All 12 crystals of space group P6_3/mmc in the table were run through the unnamed code with PBE to obtain their maximum atomic spin moment and mean nearest-neighbour distance.

```
crystal     max. spin moment of an atom (μB)  mean nearest-neighbour distance (Å)
CsCoCl3                                  2.5                                 2.69
RbNiCl3                                  1.5                                 2.64
ScFe2                                    1.7                                 2.59
SrVS3                                    0.8                                 2.55
VPbS3                                    0.5                                 2.55
TaFe2                                    1.4                                 2.52
Co3W                                     0.4                                 2.50
TiFe2                                    1.7                                 2.50
Co3Mo                                    0.4                                 2.50
Ba3LaRu2O9                               0.7                                 2.17
MnAgO2                                   3.3                                 2.05
YCoO3                                    1.5                                 1.97
```

CsCoCl3 has the largest mean nearest-neighbour distance of the set, 2.69 Å, while the smallest mean nearest-neighbour distance is that of YCoO3, 1.97 Å. Knowing the mean nearest-neighbour distance of a crystal here says little about its maximum atomic spin moment.